**Table of band gaps: crystals of space group R3m**

The band gaps below were calculated for 11 crystals of space group R3m with PBEsol, using ABINIT. All crystal structures had first been relaxed with PBE. The mean atomic mass is derived from the formula alone. Whether each of these crystals can be made is not shown by such calculations, and some are known only on paper.

```
crystal    mean atomic mass (u)  band gap (eV)
GaInAs2                    83.6            0.0
Hf3N2                     112.7            0.0
GaInSb2                   107.0            0.0
AlGaSbAs                   73.3            0.2
GaInSbP                    84.3            0.0
GaAlP2                     39.7            1.5
GaInP2                     61.6            0.5
ZrHfPb2O6                  78.0            3.0
Al2O3                      20.4            3.9
ScBiO3                     60.4            2.8
GaBSbAs                    69.3            0.0
```

The 3 entries that contain oxygen average 3.2 eV in band gap, against 0.3 eV for all other entries. As band gap rises, mean atomic mass mostly falls. ZrHfPb2O6 and GaInP2 break the pattern. The band gap of ZrHfPb2O6 is larger (3.0 eV against 0.5 eV), but its mean atomic mass is higher (78.0 u against 61.6 u).